I ran PET-OMat-S calculations in UPET for 10 crystals of space group P-6 that contain sulfur, and the table gives the lattice parameter a, density and formation energy that came out of them.

| crystal | a (Å) | density (g/cm³) | formation energy (eV/atom) |
|---|---|---|---|
| NaY3TeSeS3 | 9.6350 | 2.82 | −1.405 |
| KY3TeSeS3 | 9.8709 | 2.75 | −1.391 |
| Y3CuTeSeS3 | 9.2250 | 3.25 | −1.258 |
| Y3AgTeSeS3 | 9.4292 | 3.32 | −1.235 |
| Ba2CuS3 | 7.0640 | 3.38 | −1.132 |
| Sr2CuS3 | 6.9757 | 2.97 | −1.115 |
| Ca2CuS3 | 6.7736 | 2.41 | −1.097 |
| Zr6FeTeS | 7.6523 | 7.10 | −0.632 |
| CuPb2S3 | 7.0215 | 5.45 | −0.185 |
| Ca2Hg2CS | 7.5362 | 6.83 | −0.121 |

As a tendency, the lattice parameter a falls as the formation energy rises in this table. Compare Ca2Hg2CS with Sr2CuS3. Although Ca2Hg2CS has the higher formation energy, −0.121 eV/atom against −1.115 eV/atom, its lattice parameter a of 7.5362 Å is larger than that of Sr2CuS3, 6.9757 Å. For Ca2CuS3 6.7736 Å, Sr2CuS3 6.9757 Å, Ba2CuS3 7.0640 Å, where one element is replaced by the next heavier member of its group, the lattice parameter a goes up every time. Averaged over the 4 crystals that contain selenium, the lattice parameter a is 9.5400 Å, compared with 7.1706 Å for the remaining crystals.